Data set: density, volume per atom and Young's modulus of crystals that contain titanium

The table below covers 14 crystals that contain titanium and gives the density, volume per atom and Young's modulus of each. SevenNet-l3i5 calculations in SevenNet supply every value.

```
crystal       structure  density (g/cm³)  volume per atom (Å³)  Young's modulus (GPa)
TiO2             P6_222              2.2                20.210                  24.15
Sc3TiO6           P-62m              3.2                14.334                  94.63
TiO2               C2/m              3.6                12.229                 153.20
KLaTi2O6          Fm-3m              5.0                12.158                 243.97
Ti2TaSi4Ge2          P2              6.6                15.000                 178.08
Ti2TaMoSi4         Pmm2              6.6                15.166                 142.77
TiZn3        Cu3Au type              6.7                15.123                  97.35
TiNb2N3           P-3m1              7.2                10.587                 236.76
TiAl3Ni3W           R3m              7.5                13.443                 127.49
HfTiCr2N4          P2/m              8.4                 9.525                 141.98
HfTiPb2O6         Fm-3m              9.1                13.378                 157.14
HfTi3TaN5           R3m              9.3                10.282                 282.04
TiNbCo8W2          P3m1             11.1                12.246                 206.63
Ti2Ta4C3N3        P-62m             11.3                10.974                 358.40
```

The volume per atom and the Young's modulus tend to move in opposite directions: a larger volume per atom usually comes with a lower Young's modulus. Compare TiNbCo8W2 with HfTiCr2N4: TiNbCo8W2 has a larger volume per atom (12.246 Å³ against 9.525 Å³), and still its Young's modulus is higher (206.63 GPa against 141.98 GPa). The table's highest Young's modulus belongs to Ti2Ta4C3N3 (358.40 GPa), its lowest to TiO2 (P6_222) (24.15 GPa). The mean Young's modulus is 254.79 GPa among the 4 crystals that contain nitrogen and 142.54 GPa among the others.